## Crystals that contain titanium: mean nearest-neighbour distance and formation energy

Listed: mean nearest-neighbour distance and formation energy of 8 crystals that contain titanium. All values were calculated with PW91 in GPAW.

```
crystal	mean nearest-neighbour distance (Å)	formation energy (eV/atom)
HfTiGe2O6 (Amm2)	1.916	-2.311
TiO2 (fluorite)	2.091	-2.792
Sr2HfTiO6 (Fm-3m)	2.157	-3.267
TiTl2As2S6 (P-3)	2.473	-0.560
TiTa2NbSi8 (Pmm2)	2.528	-0.340
Ti4AlSi4Ge3 (C2)	2.588	-0.429
Ti4Al3Si4Ge (C2)	2.602	-0.394
TiNbRu2 (Heusler)	2.709	-0.465
```

Formation energy: maximum for TiTa2NbSi8 (−0.340 eV/atom), minimum for Sr2HfTiO6 (−3.267 eV/atom). As a rule, the mean nearest-neighbour distance rises with the formation energy in this table.

An exception is TiTa2NbSi8: its formation energy is higher than that of TiNbRu2 (−0.340 eV/atom against −0.465 eV/atom), yet its mean nearest-neighbour distance is smaller (2.528 Å against 2.709 Å). Mean formation energy: −2.790 eV/atom for the 3 crystals that contain oxygen, −0.438 eV/atom for all others.